### Density and volume per atom in a set of crystals of space group Pm-3m that contain silicon

We calculated the density and volume per atom of 6 crystals of space group Pm-3m that contain silicon with PBEsol, using SIESTA 5.4.2, and the results are collected in the table. The mean atomic mass comes straight from the formula and is not an outcome of the calculations.

| crystal | density (g/cm³) | mean atomic mass (u) | volume per atom (Å³) |
|---|---|---|---|
| Ca3SiO | 2.7 | 32.86 | 20.3 |
| Si | 2.9 | 28.09 | 16.0 |
| Mg3SiTe | 3.0 | 45.72 | 25.2 |
| ScSi4Sn3 | 4.9 | 64.18 | 21.8 |
| Ba3SiO | 5.1 | 91.21 | 29.8 |
| La3InSi | 5.3 | 111.93 | 35.4 |

On the whole, crystals with a higher mean atomic mass also have a larger volume per atom, though the pattern is not without exceptions. One exception is ScSi4Sn3 compared with Mg3SiTe. Although the mean atomic mass of ScSi4Sn3 is higher, at 64.18 u against 45.72 u, its volume per atom of 21.8 Å³ is smaller than the 25.2 Å³ of Mg3SiTe. Of all the crystals listed, La3InSi has the largest volume per atom (35.4 Å³) and Si the smallest (16.0 Å³).